For 10 crystals of space group Cmcm, the table gives the mean nearest-neighbour distance and minimum optical phonon frequency as calculated with PBEsol in SIESTA. The mean atomic mass follows from the chemical formula alone and did not need any calculation.

```
crystal     mean nearest-neighbour distance (Å)  mean atomic mass (u)  min. optical phonon at Γ (cm⁻¹)
MgAg                                      2.805                 66.09                               32
BaSi                                      2.925                 82.71                               75
BiCN2F                                    1.716                 53.60                               55
MoB                                       2.081                 53.38                              205
CuAgAu2Sn2                                2.709                133.80                               31
VGa                                       2.512                 60.33                               45
YAg                                       2.981                 98.39                               92
Na2SnO3                                   2.090                 35.45                              110
Na2PdAs2                                  2.732                 60.45                               39
VB                                        2.008                 30.88                              294
```

On the whole, the mean atomic mass is lower where the minimum optical phonon frequency is higher. Compare YAg with VGa. The minimum optical phonon frequency of YAg is higher (92 cm⁻¹ against 45 cm⁻¹), while its mean atomic mass is higher (98.39 u against 60.33 u).

Likewise, BaSi does not fit the pattern when set beside Na2PdAs2. Its minimum optical phonon frequency is higher (75 cm⁻¹ against 39 cm⁻¹), yet the mean atomic mass of BaSi is higher than that of Na2PdAs2, 82.71 u against 60.45 u. Of all the crystals listed, VB has the highest minimum optical phonon frequency (294 cm⁻¹) and CuAgAu2Sn2 the lowest (31 cm⁻¹).